**Computed outward shift of the neighbours, defect formation energy and maximum shift of a host atom of gallium vacancies**

We calculated the outward shift of the neighbours, defect formation energy and maximum shift of a host atom of 10 gallium vacancies with SevenNet-0+D3(BJ) in SevenNet 0.13.0, and the table collects the results.

| crystal | crystal structure | defect | mean outward shift of neighbours (Å) | defect formation energy (eV) | max. shift of a host atom (Å) |
|---|---|---|---|---|---|
| ScAlGa2N4 | P3m1 | Ga vacancy (site 1 of 2), cell of 31 atoms | 0.22 | 7.2 | 0.222 |
| Sc2AlGaN4 | I-4 | Ga vacancy, cell of 31 atoms | 0.25 | 7.2 | 0.256 |
| GaSb | zinc blende | Ga vacancy, cell of 31 atoms | -0.32 | 1.1 | 0.319 |
| AlGa2N3 | P3m1 | Ga vacancy (site 1 of 4), cell of 47 atoms | 0.28 | 7.5 | 0.344 |
| GaAlP2 | R3m | Ga vacancy, cell of 27 atoms | -0.34 | 2.9 | 0.360 |
| GaInAsP | R3m | Ga vacancy, cell of 27 atoms | -0.32 | 2.2 | 0.363 |
| AlGa2InAsP3 | Pm | Ga vacancy (next to 4 P), cell of 31 atoms | -0.28 | 2.8 | 0.410 |
| Ga8Sb2As3P3 | Pm | Ga vacancy (site 6 of 8), cell of 31 atoms | -0.32 | 1.6 | 0.528 |
| GaIn2N3 | P3m1 | Ga vacancy (site 2 of 2), cell of 35 atoms | 0.44 | 6.7 | 0.549 |
| Ga4Se3S | P3m1 | Ga vacancy (site 3 of 4), cell of 31 atoms | -0.62 | 2.1 | 1.127 |

The outward shift of the neighbours ranges from -0.62 Å for the Ga vacancy in Ga4Se3S to 0.44 Å for the Ga vacancy in GaIn2N3. Crystals with a larger outward shift of the neighbours mostly have a higher defect formation energy as well. For the Ga vacancy in GaSb and the Ga vacancy in GaAlP2, the outward shift of the neighbours is -0.32 Å and -0.34 Å, and the defect formation energy is 1.1 eV and 2.9 eV. Here the crystal with the larger outward shift of the neighbours has the lower defect formation energy, against the tendency. Of the crystals listed, 4 contain nitrogen. Their mean outward shift of the neighbours is 0.30 Å, compared with -0.37 Å for the others. All defects here carry no charge. Their energies assume that atoms are exchanged with the pure elements.